Crystals of space group Cmcm: longitudinal speed of sound, Debye temperature, density and shear modulus

For 9 crystals of space group Cmcm, the table gives the longitudinal speed of sound, Debye temperature, density and shear modulus as PET-OMat-S calculations in UPET yield them.

| crystal | longitudinal speed of sound (km/s) | elastic Debye temperature (K) | density (g/cm³) | shear modulus (GPa) |
|---|---|---|---|---|
| NbV2C | 7.8 | 634 | 7.13 | 137.25 |
| HfTi2AlN | 6.2 | 493 | 7.01 | 95.32 |
| TaCoCu | 4.7 | 336 | 12.73 | 71.85 |
| ScHf3N | 4.3 | 309 | 10.65 | 64.98 |
| Zr3Te2Se | 4.8 | 316 | 7.35 | 54.05 |
| FeAsO4 | 5.9 | 493 | 4.42 | 52.11 |
| Li2NiAs2 | 4.4 | 320 | 4.43 | 26.97 |
| BaCu2S3 | 3.5 | 187 | 4.76 | 11.26 |
| K2PdAs2 | 2.9 | 181 | 3.79 | 10.81 |

On the whole, the shear modulus grows with the density: where the density is higher, the shear modulus is mostly higher too. TaCoCu and NbV2C run against this trend: TaCoCu has the higher density (12.73 g/cm³ against 7.13 g/cm³), yet its shear modulus is lower, 71.85 GPa against 137.25 GPa. A further exception involves ScHf3N and HfTi2AlN. The density of ScHf3N is higher than that of HfTi2AlN (10.65 g/cm³ versus 7.01 g/cm³), but the shear modulus of ScHf3N, at 64.98 GPa, is lower than the 95.32 GPa of HfTi2AlN. TaCoCu has the highest density in the table, 12.73 g/cm³, and K2PdAs2 the lowest, 3.79 g/cm³. Of the crystals in the table, 3 contain arsenic. Their mean density is 4.21 g/cm³, against 8.27 g/cm³ for the remainder.